## Computed elastic constant C12 and density of states at the Fermi level in crystals that contain niobium

Here are the elastic constant C12 and density of states at the Fermi level I got for 8 crystals that contain niobium. All values were calculated in the unnamed code with PBE.

```
crystal,structure,C12 (GPa),DOS at the Fermi level (states/eV per atom)
NbNiMo2,Heusler,199.4,1.716
Hf3NbC4,Pm-3m,106.8,0.208
NbO2,P4_2/mnm,231.8,0.526
TiNbMo2,Heusler,148.1,1.199
SrCaNb2O6,P4/mmm,84.6,0.266
ScNbC2,R-3m,112.4,0.157
NbV3C4,Pm-3m,126.9,0.567
NbSiC2,P6_3mc,108.6,0.448
```

There was a general tendency for a higher density of states at the Fermi level to go with a higher elastic constant C12. One exception was TiNbMo2: its density of states at the Fermi level was higher than that of NbO2 (1.199 states/eV per atom against 0.526 states/eV per atom), yet its elastic constant C12 was lower (148.1 GPa against 231.8 GPa). Another exception was SrCaNb2O6. Its density of states at the Fermi level of 0.266 states/eV per atom was higher than the 0.157 states/eV per atom of ScNbC2, but its elastic constant C12, 84.6 GPa, was lower than the 112.4 GPa of ScNbC2. Taking only the 4 crystals that contain carbon, I got a mean density of states at the Fermi level of 0.345 states/eV per atom. The others gave a mean of 0.927 states/eV per atom.